For 15 germanium vacancies we computed the outward shift of the neighbours and density of states near the Fermi level with PBE in GPAW, and the results are collected in the table.

| crystal | crystal structure | defect | mean outward shift of neighbours (Å) | DOS within 0.4 eV of the Fermi level (states/eV per atom) |
|---|---|---|---|---|
| Si2GeC | R3m | Ge vacancy (site 1 of 2), cell of 31 atoms | -0.478 | 0.20 |
| Si6Ge5C | P3m1 | Ge vacancy (site 1 of 5), cell of 35 atoms | -0.430 | 0.22 |
| Ge3Sn | P-4m2 | Ge vacancy (next to 4 Ge), cell of 31 atoms | -0.400 | 0.29 |
| Si2GeSn | R3m | Ge vacancy, cell of 27 atoms | -0.397 | 0.22 |
| Si3Ge4Sn | P3m1 | Ge vacancy (site 4 of 4), cell of 31 atoms | -0.183 | 0.20 |
| SiGe7 | Cm | Ge vacancy (site 6 of 7), cell of 31 atoms | -0.152 | 0.15 |
| Ti4Si3Ge | Fmmm | Ge vacancy, cell of 31 atoms | -0.055 | 0.73 |
| Ti2SiGe | Pmmm | Ge vacancy, cell of 31 atoms | -0.042 | 0.75 |
| WGe2 | I4/mmm | Ge vacancy, cell of 26 atoms | -0.037 | 0.39 |
| WSiGe | Fmm2 | Ge vacancy (next to 2 Ge, 3 Si and 5 W), cell of 26 atoms | -0.033 | 0.35 |
| MoGe2 | Pnma | Ge vacancy (10-fold site), cell of 23 atoms | -0.001 | 0.46 |
| CaBe2Ge2 | P4/nmm | Ge vacancy (4-fold site), cell of 29 atoms | 0.041 | 0.17 |
| Ge3C | R3m | Ge vacancy (next to 1 C), cell of 27 atoms | 0.088 | 0.18 |
| Ge5C | C2/m | Ge vacancy (site 2 of 5), cell of 23 atoms | 0.190 | 0.23 |
| Si4Ge11C | Pm | Ge vacancy (site 7 of 11), cell of 31 atoms | 0.291 | 0.08 |

The Ge vacancy in Si4Ge11C has the largest outward shift of the neighbours in the table, at 0.291 Å, and the Ge vacancy in Si2GeC has the smallest outward shift of the neighbours, at -0.478 Å. For this set of crystals there is no obvious connection between the outward shift of the neighbours and the density of states near the Fermi level. If we split the table into the 3 crystals that contain tin and the rest, the mean outward shift of the neighbours comes out at -0.327 Å and -0.051 Å respectively.